# Calculated densities for crystals of two elements

Below you'll find the densities of 19 crystals of two elements. Everything was calculated in VASP at the SCAN level. The mean atomic mass is fixed by the formula alone and isn't an output of the calculations.

```
crystal,structure,mean atomic mass (u),density (g/cm³)
MgS,P4_2/mnm,28.18,2.0
InI,zinc blende,120.86,3.3
ZrAl3,I4/mmm,43.04,4.1
YP,rock salt,59.94,4.4
ZnO,zinc blende,40.69,5.7
Ge7Pb,P3m1,89.45,5.9
TiGa,P4/nmm,58.80,6.1
CdSe,P3_121,95.69,6.3
SnO2,Pbcn,50.24,7.0
GePb,P3m1,139.91,7.4
VCr3,Fm-3m,51.73,7.5
AgF,CsCl type,63.43,8.1
PbO2,rutile,79.73,9.3
HfTi,P-3m1,113.18,9.7
CuRh2,I4/mmm,89.79,11.5
TaAg,CsCl type,144.41,13.9
WMo,Cmme,139.90,15.0
PtRu,P4/mmm,148.07,17.7
Re2B,I4/mcm,127.74,18.8
```

There's a general trend here: the higher the density, the higher the mean atomic mass, more or less. One exception is VCr3 against InI: VCr3 has the higher density (7.5 g/cm³ versus 3.3 g/cm³), but its mean atomic mass is lower, 51.73 u versus 120.86 u. The volume per atom is 60.302 Å³ for InI and 11.510 Å³ for VCr3. Since density is mean atomic mass divided by volume per atom, the larger volume makes InI less dense, heavier atoms and all. Likewise, for CuRh2 and GePb the density is higher for CuRh2 (11.5 g/cm³ vs. 7.4 g/cm³), while the mean atomic mass of CuRh2 is lower, 89.79 u against 139.91 u. Why is GePb less dense than CuRh2 when its atoms are heavier? Each atom in GePb occupies 31.451 Å³, compared with 12.935 Å³ in CuRh2, and that extra room outweighs the extra mass. With density at 7.4 g/cm³ and 7.5 g/cm³, GePb and VCr3 are practically twins there, but not in mean atomic mass, where they have 139.91 u and 51.73 u.